The table below lists the density of states near the Fermi level and defect formation energy of 10 molybdenum vacancies, all calculated with PBEsol in Quantum ESPRESSO.

| crystal | crystal structure | defect | DOS within 0.4 eV of the Fermi level (states/eV per atom) | defect formation energy (eV) |
|---|---|---|---|---|
| TaWMoN3 | Pmn2_1 | Mo vacancy, cell of 23 atoms | 0.261 | -0.632 |
| WMoN2 | P-6m2 | Mo vacancy, cell of 31 atoms | 0.478 | -0.337 |
| MoP | WC type | Mo vacancy, cell of 35 atoms | 0.401 | 0.914 |
| PtMo | WC type | Mo vacancy, −1% biaxial strain in the (0001) plane, cell of 35 atoms | 0.809 | 1.684 |
| VMoN2 | P-3m1 | Mo vacancy, cell of 35 atoms | 0.439 | 1.904 |
| Ag3Ir3W4Mo2 | Pm | Mo vacancy (next to 4 Ag, 4 Ir, 1 Mo and 3 W), cell of 23 atoms | 0.664 | 1.959 |
| Zn7Mo | Fm-3m | Mo vacancy, cell of 31 atoms | 0.415 | 2.221 |
| Mo3Si | Pm-3n | Mo vacancy, cell of 31 atoms | 0.514 | 2.479 |
| Ti2NbMoN4 | P-3m1 | Mo vacancy, cell of 31 atoms | 0.613 | 3.065 |
| Nb2Mo2CN3 | P3m1 | Mo vacancy (next to 6 N), cell of 31 atoms | 0.363 | 3.421 |

Sorting the crystals by defect formation energy leaves the density of states near the Fermi level scattered, so within this table the two are not clearly related. For the 3 crystals that contain tungsten, the defect formation energy averages 0.330 eV, whereas the remaining crystals have a mean of 2.241 eV. Of all the crystals in the table, the Mo vacancy in Nb2Mo2CN3 has the highest defect formation energy, 3.421 eV, and the Mo vacancy in TaWMoN3 the lowest, -0.632 eV. Each defect is neutral, and its energy is calculated for atoms exchanged with the pure elements.